### Results for crystals that contain boron: density, bulk modulus, volume per atom and Poisson's ratio

This table summarises the density, bulk modulus, volume per atom and Poisson's ratio of 6 crystals that contain boron. Each value comes from a BLYP calculation run in VASP 6.6.1.

| crystal | density (g/cm³) | bulk modulus (GPa) | volume per atom (Å³) | Poisson's ratio |
|---|---|---|---|---|
| WB2 (P6/mmm) | 12.3 | 287 | 9.23 | 0.3024 |
| MoB2 (P6/mmm) | 7.1 | 271 | 9.14 | 0.2680 |
| LuB6 (Pm-3m) | 5.8 | 167 | 9.87 | 0.3394 |
| LaB6 (Pm-3m) | 4.6 | 165 | 10.48 | 0.1966 |
| YB6 (Pm-3m) | 3.6 | 165 | 10.00 | 0.2971 |
| BP (wurtzite) | 2.9 | 148 | 12.12 | 0.1034 |

Sorting the table by bulk modulus shows the Poisson's ratio generally increasing as well, with some exceptions. Compare WB2 with LuB6: the former has the higher bulk modulus, at 287 GPa against 167 GPa, but its Poisson's ratio of 0.3024 is lower than the 0.3394 of LuB6.